### Calculated maximum shift of a host atom and defect formation energy of point defects in crystals that contain lithium

This table holds 8 point defects in crystals that contain lithium. For each one it gives the maximum shift of a host atom and defect formation energy, as calculated with PET-OMat-S in UPET.

| crystal | crystal structure | defect | max. shift of a host atom (Å) | defect formation energy (eV) |
|---|---|---|---|---|
| Li3Au | Fm-3m | Au-on-Li antisite (next to 4 Au and 4 Li), cell of 32 atoms | 0.111 | -1.16 |
| Li4RhH4 | I4/m | H vacancy, cell of 35 atoms | 0.145 | 0.84 |
| LiTiO2 | I4_1/amd | Li-on-Ti antisite, cell of 32 atoms | 0.153 | 0.17 |
| Li16Nb2N8O | R-3 | Li vacancy (next to 6 Li and 4 N), cell of 26 atoms | 0.254 | 2.29 |
| CsLiBr2 | P4/nmm | Br vacancy (6-fold site), cell of 31 atoms | 0.493 | 3.68 |
| Li2Ga | Cmcm | Li vacancy (8-fold site), cell of 35 atoms | 0.669 | 0.19 |
| Li2BiSbO6 | R3 | Li-on-Bi antisite, cell of 40 atoms | 0.706 | 4.60 |
| LiBr | wurtzite | Br interstitial, cell of 37 atoms | 1.426 | 4.45 |

The maximum shift of a host atom and the defect formation energy tend to rise together. A larger maximum shift of a host atom usually comes with a higher defect formation energy. Compare the Li vacancy in Li2Ga and the Li vacancy in Li16Nb2N8O: maximum shift of a host atom 0.669 Å and 0.254 Å, defect formation energy 0.19 eV and 2.29 eV. Here the crystal with the larger maximum shift of a host atom has the lower defect formation energy, against the trend. The defect formation energy ranges from -1.16 eV for the Au-on-Li antisite in Li3Au to 4.60 eV for the Li-on-Bi antisite in Li2BiSbO6. We treat the defects as neutral. Atoms are exchanged with the pure elements in the energies given.